# Calculated density, refractive index and band gap of crystals of three elements

Listed below are 8 crystals of three elements together with their density, refractive index and band gap, as calculated with LDA using VASP.

```
crystal,structure,density (g/cm³),long-wavelength refractive index,band gap (eV)
AlGaO3,R3c,5.4,1.9,4.17
GaAgO2,P6_3/mmc,7.5,2.5,0.85
LiGaO2,P6_3/mmc,4.3,1.9,2.89
TaSbO5,Pm,6.7,2.1,1.47
NaAlO2,R-3m,3.7,1.7,5.23
LuTaO4,P-4m2,11.0,2.4,2.33
BaHI,P4/nmm,5.6,2.2,2.21
MgTiO3,P4mm,3.4,2.1,2.80
```

Among these crystals, GaAgO2 has the highest refractive index, at 2.5, and NaAlO2 the lowest, at 1.7. Crystals with a higher refractive index tend to have a smaller band gap. The trend does not hold for LuTaO4 and TaSbO5. Although the refractive index of LuTaO4 is higher, at 2.4 compared with 2.1, its band gap is larger: 2.33 eV against 1.47 eV.